We calculate elastic constant C11, lattice parameter c and mean nearest-neighbour distance for 6 crystals of space group R3c with CHGNet 0.3.0, running the chgnet package, and list the results below.

```
crystal  C11 (GPa)    c (Å)  mean nearest-neighbour distance (Å)
FeSbO3         123  14.1764                                2.021
VInO3          137  14.1428                                2.058
LiNbO3         144  14.1448                                1.945
LiTaO3         180  13.9567                                1.964
ScInO3         229  14.6094                                2.098
AlFeO3         268  13.3835                                1.910
```

For the mean nearest-neighbour distance, ScInO3 leads the table with 2.098 Å, and AlFeO3 comes last with 1.910 Å. The lattice parameter c and the mean nearest-neighbour distance tend to rise together here: a larger lattice parameter c usually comes with a larger mean nearest-neighbour distance. FeSbO3 and VInO3 do not fit the tendency. With the larger lattice parameter c (14.1764 Å against 14.1428 Å), FeSbO3 still has the smaller mean nearest-neighbour distance (2.021 Å against 2.058 Å).